# Comparing mean nearest-neighbour distance and density among crystals that contain tungsten

The following table gives calculated values for the mean nearest-neighbour distance and density of 17 crystals that contain tungsten. The calculations were carried out in UPET with PET-MAD-S 1.6+D3(BJ). Only the mean atomic mass is not a calculated quantity here, as it follows from the formula.

<table>
<tr><th>crystal</th><th>structure</th><th>mean nearest-neighbour distance (Å)</th><th>density (g/cm³)</th><th>mean atomic mass (u)</th></tr>
<tr><td>Li2TiWF12</td><td>R-3m</td><td>1.820</td><td>3.2</td><td>29.6</td></tr>
<tr><td>WMoS4</td><td>Cm</td><td>2.403</td><td>6.4</td><td>68.0</td></tr>
<tr><td>WMoSeS3</td><td>Cm</td><td>2.423</td><td>6.8</td><td>75.8</td></tr>
<tr><td>WMo3Se5S3</td><td>P3m1</td><td>2.467</td><td>6.8</td><td>80.2</td></tr>
<tr><td>CrWSe2S2</td><td>P3m1</td><td>2.389</td><td>6.9</td><td>76.3</td></tr>
<tr><td>WMo3Se8</td><td>Pmm2</td><td>2.523</td><td>7.4</td><td>92.0</td></tr>
<tr><td>W2MoSe2S4</td><td>Cm</td><td>2.429</td><td>7.4</td><td>83.3</td></tr>
<tr><td>W3MoS4O4</td><td>Cm</td><td>2.136</td><td>7.8</td><td>70.0</td></tr>
<tr><td>WMoSe4</td><td>Pmma</td><td>2.522</td><td>7.9</td><td>99.3</td></tr>
<tr><td>W4Se3S5</td><td>Cm</td><td>2.436</td><td>8.3</td><td>94.4</td></tr>
<tr><td>W2TeS3</td><td>P3m1</td><td>2.464</td><td>8.4</td><td>98.6</td></tr>
<tr><td>W3MoSe8</td><td>Imm2</td><td>2.524</td><td>8.5</td><td>106.6</td></tr>
<tr><td>W4Se5S3</td><td>P3m1</td><td>2.479</td><td>8.6</td><td>102.2</td></tr>
<tr><td>W4Se7S</td><td>P3m1</td><td>2.509</td><td>9.0</td><td>110.0</td></tr>
<tr><td>W4Te3Se5</td><td>P3m1</td><td>2.583</td><td>9.4</td><td>126.1</td></tr>
<tr><td>WTeSe</td><td>P6_3mc</td><td>2.601</td><td>9.5</td><td>130.1</td></tr>
<tr><td>W2MoSiGe5</td><td>C2</td><td>2.596</td><td>10.9</td><td>95.0</td></tr>
</table>

When we compare mean nearest-neighbour distance and mean atomic mass, we find that the two tend to rise together: a larger mean nearest-neighbour distance mostly goes with a higher mean atomic mass. The trend does not hold for W2MoSiGe5 and W4Se7S. Although the mean nearest-neighbour distance of W2MoSiGe5 is larger (2.596 Å compared with 2.509 Å), its mean atomic mass of 95.0 u is lower than the 110.0 u of W4Se7S. Of the crystals in the table, WTeSe has the largest mean nearest-neighbour distance, 2.601 Å, and Li2TiWF12 has the smallest, 1.820 Å. Whether all of these crystals can be made is a question that calculations of this kind do not answer. Some of them exist only on paper.